# The density of states near the Fermi level, Fermi velocity and formation energy of crystals of space group P-4m2

This table gives calculated values of the density of states near the Fermi level, Fermi velocity and formation energy for 9 crystals of space group P-4m2. The calculations were carried out with PBE in GPAW. Unlike the other columns, the mean atomic mass is not calculated but is fixed by the chemical formula.

| crystal | DOS within 0.2 eV of the Fermi level (states/eV per atom) | mean atomic mass (u) | mean Fermi velocity (×10⁵ m/s) | formation energy (eV/atom) |
|---|---|---|---|---|
| Mo2GeC | 0.632 | 69.14 | 3.7 | 0.50 |
| Cu2PF | 0.281 | 44.27 | 5.9 | -0.45 |
| ZnCuO2 | 0.616 | 40.23 | 1.9 | -0.85 |
| SiPb3 | 0.292 | 162.42 | 5.9 | 0.36 |
| Co2PCl | 1.189 | 46.07 | 1.6 | 0.03 |
| V2HF | 0.755 | 30.47 | 2.1 | -0.57 |
| AlSbAs2 | 0.348 | 74.65 | 5.1 | 0.02 |
| Ti2HF | 0.538 | 28.93 | 2.1 | -1.07 |
| TiWC2 | 0.453 | 63.93 | 4.7 | 0.02 |

A higher Fermi velocity usually goes together with a lower density of states near the Fermi level in this table. A case that does not fit is that of Mo2GeC and Ti2HF. The Fermi velocity is 3.7 ×10⁵ m/s for Mo2GeC and 2.1 ×10⁵ m/s for Ti2HF, and the density of states near the Fermi level is 0.632 states/eV per atom and 0.538 states/eV per atom, so the crystal with the higher Fermi velocity here has the higher density of states near the Fermi level. The values of density of states near the Fermi level span the interval between Cu2PF, at 0.281 states/eV per atom, and Co2PCl, at 1.189 states/eV per atom.